**Lattice parameter c and mean nearest-neighbour distance of crystals of space group Ibam**

Take 18 crystals of space group Ibam. Their lattice parameter c and mean nearest-neighbour distance were worked out with PBEsol in GPAW, and that is what the table shows.

| crystal | c (Å) | mean nearest-neighbour distance (Å) |
|---|---|---|
| WSiGe | 4.60 | 2.615 |
| ZnSiO3 | 5.51 | 1.697 |
| Na3CuO2 | 5.91 | 2.100 |
| Na3AlP2 | 6.01 | 2.632 |
| Na2ZnSe2 | 6.08 | 2.639 |
| Zr | 6.14 | 2.970 |
| Cs2SiP2 | 6.16 | 2.752 |
| K2MnS2 | 6.17 | 2.698 |
| LiGaSe2 | 6.18 | 2.511 |
| Li3AuS2 | 6.29 | 2.408 |
| Na2MgSe2 | 6.32 | 2.686 |
| Na2CdSe2 | 6.37 | 2.742 |
| Cs2SiAs2 | 6.41 | 2.858 |
| K2GeAs2 | 6.55 | 2.821 |
| Rb2MnTe2 | 6.99 | 3.094 |
| Sr2HgBi2 | 7.02 | 3.106 |
| Ba2HgBi2 | 7.27 | 3.166 |
| Na2CaSe2 | 7.35 | 2.818 |

Of all the crystals here, the lattice parameter c is largest for Na2CaSe2 (7.35 Å) and smallest for WSiGe (4.60 Å). Looking across the table, a larger mean nearest-neighbour distance tends to come with a larger lattice parameter c. Compare Zr with Na2MgSe2. The mean nearest-neighbour distance is larger for Zr (2.970 Å against 2.686 Å), but the lattice parameter c of Zr is smaller (6.14 Å against 6.32 Å). Another exception shows up when you put Na2ZnSe2 next to Li3AuS2. The mean nearest-neighbour distance of Na2ZnSe2 is larger, 2.639 Å to 2.408 Å, while its lattice parameter c is smaller, 6.08 Å to 6.29 Å. WSiGe and Na2ZnSe2 have nearly the same mean nearest-neighbour distance, 2.615 Å and 2.639 Å, yet their lattice parameters c are clearly apart, at 4.60 Å and 6.08 Å. Of the crystals here, 4 contain silicon. Their mean lattice parameter c is 5.67 Å, against 6.47 Å for the others.